# Calculated minimum direct gap, volume per atom and effective electron mass of crystals that contain indium

Values: minimum direct gap, volume per atom and effective electron mass of 7 crystals that contain indium, obtained from SCAN calculations run in VASP 6.6.1.

```
crystal            minimum direct gap (eV)  volume per atom (Å³)  electron mass (mₑ)
Al3InSb4 (P-4m2)                       1.2                  30.6                 0.1
AlInO3 (Cm)                            2.7                  11.0                 0.3
NaInO2 (P6_3/mmc)                      1.3                  15.2                 0.3
Al2GaInN4 (Pm)                         2.1                  11.8                 0.2
Al2GaInO6 (P-3m1)                      3.5                  10.1                 0.3
Al3InO6 (R3)                           4.5                   9.4                 0.4
AlGaIn2N4 (I-4)                        1.3                  13.0                 0.1
```

In most pairs of crystals, the one with the larger minimum direct gap has the smaller volume per atom. The minimum direct gap ranges from 1.2 eV for Al3InSb4 to 4.5 eV for Al3InO6. The 4 crystals that contain oxygen average 3.0 eV in minimum direct gap, the others 1.5 eV.